My calculations with PBE in VASP gave the defect formation energy, outward shift of the neighbours and maximum shift of a host atom of the 11 barium vacancies shown in the table.

```
crystal     crystal structure                                       defect  defect formation energy (eV)  mean outward shift of neighbours (Å)  max. shift of a host atom (Å)
Ba2CuTeO2              P4/mmm                 Ba vacancy, cell of 23 atoms                         5.383                                 0.151                            0.3
Ba2TiPbO6                P4mm                 Ba vacancy, cell of 29 atoms                         8.386                                 0.119                            0.2
BaZrO3       cubic perovskite                 Ba vacancy, cell of 39 atoms                         8.072                                 0.110                            0.1
Ba2TiO4                I4/mmm                 Ba vacancy, cell of 34 atoms                         7.340                                 0.104                            0.2
Ba2Ta2O7                 Imma   Ba vacancy (4-fold site), cell of 43 atoms                         8.025                                 0.073                            0.2
BaSrHfTiO6              F-43m                 Ba vacancy, cell of 39 atoms                         8.145                                 0.054                            0.1
Ba2ZrNbO6               Fm-3m                 Ba vacancy, cell of 29 atoms                         2.532                                 0.052                            0.1
BaSi2                    Pnma   Ba vacancy (9-fold site), cell of 23 atoms                         4.185                                 0.025                            0.2
BaFe2S4                  I4/m                 Ba vacancy, cell of 27 atoms                         5.477                                 0.002                            0.0
Ba3Ca                P6_3/mmc                 Ba vacancy, cell of 23 atoms                         1.055                                −0.028                            0.2
Ba5Al5Pb                P-6m2  Ba vacancy (14-fold site), cell of 32 atoms                         1.501                                −0.124                            0.6
```

- There is a rough trend in the table. The crystals with a larger outward shift of the neighbours usually also have a higher defect formation energy.
- An example that breaks the pattern is the Ba vacancy in Ba2CuTeO2 compared with the Ba vacancy in BaSrHfTiO6. Its outward shift of the neighbours (0.151 Å) is larger than that of the Ba vacancy in BaSrHfTiO6 (0.054 Å), and still its defect formation energy (5.383 eV) is lower than the 8.145 eV of the Ba vacancy in BaSrHfTiO6.
- Of all the crystals in the table, the Ba vacancy in Ba2CuTeO2 has the largest outward shift of the neighbours (0.151 Å) and the Ba vacancy in Ba5Al5Pb the smallest (−0.124 Å).

The defect energies are for neutral defects, with atoms taken from or added to the pure elements.